### Notes on density, band gap and volume per atom of crystals of space group R3m

I ran r2SCAN+SOC calculations in the unnamed code for 10 crystals of space group R3m and collected their density, band gap and volume per atom in the table below. Unlike the other columns, the mean atomic mass follows directly from the formula.

| crystal | density (g/cm³) | band gap (eV) | volume per atom (Å³) | mean atomic mass (u) |
|---|---|---|---|---|
| Si4Sn | 3.36 | 0.2 | 22.814 | 46.2 |
| Al2O3 | 3.75 | 5.1 | 9.027 | 20.4 |
| Ga4SbAsP2 | 4.87 | 0.0 | 22.908 | 67.2 |
| Zn2TeSe | 5.46 | 0.8 | 25.633 | 84.3 |
| BaZn2Ni | 6.03 | 0.0 | 22.481 | 81.7 |
| InBN2 | 6.05 | 1.2 | 10.546 | 38.4 |
| In2AsN | 6.15 | 0.0 | 21.486 | 79.6 |
| In2SbN | 6.29 | 0.0 | 24.114 | 91.4 |
| In2O3 | 6.87 | 1.1 | 13.421 | 55.5 |
| TaMoC2 | 9.38 | 0.0 | 13.323 | 75.2 |

Sorting by mean atomic mass roughly reverses the order by band gap, since higher mean atomic masses tend to come with smaller band gaps. One pair that does not fit is Zn2TeSe (mean atomic mass 84.3 u, band gap 0.8 eV) and Ga4SbAsP2 (mean atomic mass 67.2 u, band gap 0.0 eV). The mean atomic mass of Zn2TeSe is higher, and still its band gap is larger.